# Crystals that contain carbon and their Poisson's ratio, elastic constant C44, elastic constant C12 and shear modulus

Here you find calculated Poisson's ratio, elastic constant C44, elastic constant C12 and shear modulus for 11 crystals that contain carbon. The method is PET-OMAD-S, and the program is UPET 0.3.1.

```
crystal             Poisson's ratio  C44 (GPa)  C12 (GPa)  shear modulus (GPa)
WSiC2 (P-4m2)                  0.45          1        126                 23.6
Si9C (R3m)                     0.27         48         59                 53.1
Nb4AlRuC2 (P-3m1)              0.29         70        109                 93.9
ZrC (rock salt)                0.24        112         98                141.1
HfTaVC2 (R3m)                  0.24        124         99                130.6
ZrTa3Al2C2 (P3m1)              0.23        128         84                110.4
Hf4C3N (Pm-3m)                 0.21        144         90                172.1
GeC (rock salt)                0.18        176        108                142.1
Zr2MoC2N (P3m1)                0.26        178        154                147.5
Ti2VC3 (P-3m1)                 0.23        185        132                162.4
Ta3SiC2 (P6_3/mmc)             0.30        190        145                108.9
```

As a rule, a higher Poisson's ratio comes with a lower shear modulus. There may be exceptions. Compare Zr2MoC2N (Poisson's ratio 0.26, shear modulus 147.5 GPa) with ZrTa3Al2C2 (Poisson's ratio 0.23, shear modulus 110.4 GPa). Zr2MoC2N has the higher Poisson's ratio, yet the higher shear modulus. Take the 3 crystals that contain silicon. On average, their shear modulus is 61.9 GPa. The other crystals average 137.5 GPa.

Keep in mind that some of these crystals exist only on paper. Calculations like these cannot tell whether all of them can be made.